### Minimum direct gaps in crystals of three elements

None of the numbers in this table were measured. They are the minimum direct gaps of 15 crystals of three elements, computed with AM05 in ABINIT 10.8.3. The atomic positions and cell shapes come from an earlier relaxation with PBE, a different method from the one used for the values themselves. One column is different in kind: the mean atomic mass is simply worked out from the formula of each crystal.

| crystal | structure | minimum direct gap (eV) | mean atomic mass (u) |
|---|---|---|---|
| Pb6Se5S | C2/m | 0.423 | 139.18 |
| TiSiC2 | P3m1 | 1.043 | 24.99 |
| B2PN | R3m | 1.306 | 16.65 |
| SnSiO4 | Cmmm | 1.727 | 35.13 |
| BaTiO3 | cubic perovskite | 1.875 | 46.64 |
| LuNbO4 | P-4m2 | 1.967 | 55.31 |
| KNbO3 | cubic perovskite | 2.136 | 36.00 |
| Ga3AlN4 | Cm | 2.245 | 36.52 |
| AlBiO3 | R3c | 2.989 | 56.79 |
| KNbO3 | R3m | 3.330 | 36.00 |
| Cs5RbI6 | P2/m | 3.693 | 125.95 |
| Y2Si2O7 | C2/m | 4.903 | 31.45 |
| Cs5RbCl6 | P2/m | 4.957 | 80.23 |
| YHO2 | Pmn2_1 | 5.003 | 30.48 |
| AlPO4 | I-4 | 5.824 | 20.33 |

The largest minimum direct gap belongs to AlPO4 (5.824 eV), while Pb6Se5S has the smallest (0.423 eV). In this table, the minimum direct gap and the mean atomic mass show no clear relation to each other. The crystals Cs5RbCl6 and YHO2 have nearly the same minimum direct gap, 4.957 eV and 5.003 eV, yet their mean atomic mass differs clearly: 80.23 u against 30.48 u.